**Table of work function, mean nearest-neighbour distance and surface energy: films that contain nitrogen**

For 13 films that contain nitrogen, the work function, mean nearest-neighbour distance and surface energy given here were computed at the PBE level using the unnamed code.

| crystal | crystal structure | film | work function (eV) | mean nearest-neighbour distance (Å) | surface energy (J/m²) |
|---|---|---|---|---|---|
| Hf3CN2(110) | I4/mmm | 6.9 Å | 2.61 | 2.2252 | 1.53 |
| Hf3TiC2N2(110) | P4mm | 11.4 Å | 3.01 | 2.1677 | 1.43 |
| Ti4Al2CN(11-20) | P-3m1 | 7.6 Å | 3.26 | 2.2152 | 2.33 |
| Ti2N(100) | rutile | 19.8 Å | 3.27 | 2.0647 | 2.80 |
| Ti2CN(110) | P4/mmm | 10.7 Å | 3.44 | 2.0794 | 1.40 |
| ZrHfCN(100) | Pmn2_1 | 8.1 Å | 3.54 | 2.1701 | 2.69 |
| ScN(001) | rock salt | 20.3 Å | 3.59 | 2.2259 | 1.17 |
| HfVN2(001) | Pmmn | 5.1 Å | 3.62 | 2.1010 | 2.29 |
| ZrNbN2(11-20) | P-6m2 | 9.2 Å | 3.79 | 2.1489 | 2.30 |
| ZrTaN2(11-20) | P-6m2 | 6.1 Å | 3.82 | 2.0961 | 2.24 |
| Ta3CN2(010) | Amm2 | 9.2 Å | 4.46 | 2.0549 | 3.06 |
| AlW2N(10-10) | P6_3/mmc | 4.9 Å | 4.46 | 2.2384 | 1.84 |
| WN(11-20) | WC type | 14.3 Å | 4.49 | 2.1599 | 1.66 |

Of all entries, WN(11-20) shows the largest work function (4.49 eV). At the other end stands Hf3CN2(110), with 2.61 eV. The mean nearest-neighbour distance and the work function appear to be unrelated for the crystals considered here. Averaged over the 4 crystals that contain hafnium, the work function is 3.19 eV. The remaining crystals average 3.84 eV.